## Results: substitution energy and gap between filled and empty levels for nitrogen-doped crystals

Below are the substitution energy and gap between filled and empty levels for 11 nitrogen-doped crystals. All values are my own calculations, done with r2SCAN in GPAW.

| crystal | crystal structure | defect | substitution energy (eV) | gap between filled and empty levels (eV) |
|---|---|---|---|---|
| HfO2 | P4_2/nmc | N-doped, cell of 24 atoms | 5.679 | 1.0 |
| Na2PHO4 | P2_1 | N-doped, cell of 32 atoms | 5.247 | 1.5 |
| SiGe3O8 | Cmmm | N-doped, cell of 24 atoms | 4.319 | 1.8 |
| GeO2 | Pbcn | N-doped, cell of 24 atoms | 4.239 | 2.2 |
| LaP3O9 | C222_1 | N-doped, cell of 26 atoms | 5.221 | 1.6 |
| Al2O3 | R-3 | N-doped, cell of 40 atoms | 5.575 | 2.0 |
| CaC2 | C2/c | N-doped, cell of 24 atoms | -1.197 | 0.0 |
| Na2Zn2O3 | P4_32_12 | N-doped, cell of 28 atoms | 4.553 | 1.2 |
| Cs3TaO8 | I-42m | N-doped, cell of 24 atoms | 2.617 | 2.2 |
| GeSiC2 | P-4m2 | N-doped, cell of 32 atoms | 0.155 | 0.0 |
| SiGeO4 | Cmmm | N-doped, cell of 24 atoms | 4.441 | 1.5 |

For N-doped HfO2 I get a substitution energy of 5.679 eV and for N-doped Al2O3 one of 5.575 eV, so nearly the same. Their gaps between filled and empty levels, 1.0 eV and 2.0 eV, are clearly apart. In this set, knowing the substitution energy of a crystal tells me little about its gap between filled and empty levels.

Neutral defects only. The pure elements are the reservoir for the atoms exchanged.